Comparing maximum zone-centre phonon frequency without LO shift and transverse speed of sound among crystals that contain cobalt

The table below lists the calculated maximum zone-centre phonon frequency without LO shift and transverse speed of sound of 14 crystals that contain cobalt, obtained with PBEsol in the unnamed code.

| crystal | structure | max. phonon at Γ, no LO shift (cm⁻¹) | transverse speed of sound (km/s) |
|---|---|---|---|
| Al2CoRu | P4/mmm | 386.3 | 4.031 |
| TaAlCoCu | P4mm | 326.4 | 2.868 |
| TiCoN2 | P3m1 | 637.7 | 4.123 |
| Al2CoW | P4/mmm | 375.7 | 2.958 |
| Co2NiSn | P4/mmm | 272.8 | 2.919 |
| VCo2Si2 | I4/mmm | 590.1 | 3.629 |
| Co3IrSi4 | R3 | 432.5 | 3.472 |
| CoRuSi4 | C2/m | 427.7 | 3.436 |
| Na2GaCoO4 | C2/m | 566.1 | 4.135 |
| NbCo2Mo | Cmmm | 282.8 | 2.902 |
| Co3Rh | Cu3Au type | 230.8 | 3.303 |
| Al3CoNiPt | P4mm | 366.6 | 2.928 |
| AlCo2W | P4/mmm | 359.7 | 3.565 |
| CoRh | Amm2 | 269.5 | 3.138 |

Broadly, crystals with a higher maximum zone-centre phonon frequency without LO shift also tend to have a higher transverse speed of sound. Still, there are departures from the trend, such as TaAlCoCu and Co3Rh. Here TaAlCoCu has the higher maximum zone-centre phonon frequency without LO shift, at 326.4 cm⁻¹ against 230.8 cm⁻¹, while its transverse speed of sound is lower, at 2.868 km/s against 3.303 km/s. A close match in maximum zone-centre phonon frequency without LO shift does not guarantee a similar transverse speed of sound. For Al3CoNiPt and AlCo2W, the maximum zone-centre phonon frequency without LO shift is 366.6 cm⁻¹ and 359.7 cm⁻¹, while the transverse speed of sound is 2.928 km/s and 3.565 km/s. Of all entries, TiCoN2 shows the highest maximum zone-centre phonon frequency without LO shift, 637.7 cm⁻¹, and Co3Rh the lowest, 230.8 cm⁻¹.